Using PBE in VASP, we calculated the mean nearest-neighbour distances of 10 crystals that contain zirconium, and the results are listed below. Mean atomic mass needs no calculation of the crystal. It is fixed by the formula.

```
crystal       structure  mean nearest-neighbour distance (Å)  mean atomic mass (u)
ZrHf3              Imm2                               3.1390                 156.7
Zr2Ag             Fd-3m                               2.8740                  96.8
ZrTaCN           P4/mmm                               2.2523                  74.5
Zr3Co3Si2Ge       P-62m                               2.5410                  64.4
ZrHf2MoSi8         C222                               2.5942                  64.1
Zr3TiAl3Ga           Pm                               2.8963                  59.0
Sr2ZrPbO6          Amm2                               2.1864                  57.0
Zr2HfVS8           C2/m                               2.4733                  55.7
Ba2CaZr2HfO9       Amm2                               2.1986                  54.6
SrZrO3              R3m                               2.1846                  45.4
```

A higher mean atomic mass mostly comes with a larger mean nearest-neighbour distance in this table, though not in every case. Exceptions exist. Take ZrTaCN: its mean atomic mass, 74.5 u, is higher than that of Zr3TiAl3Ga, 59.0 u. Yet its mean nearest-neighbour distance, 2.2523 Å, is smaller than that of Zr3TiAl3Ga, 2.8963 Å. The table spans mean nearest-neighbour distance values from 2.1846 Å for SrZrO3 up to 3.1390 Å for ZrHf3.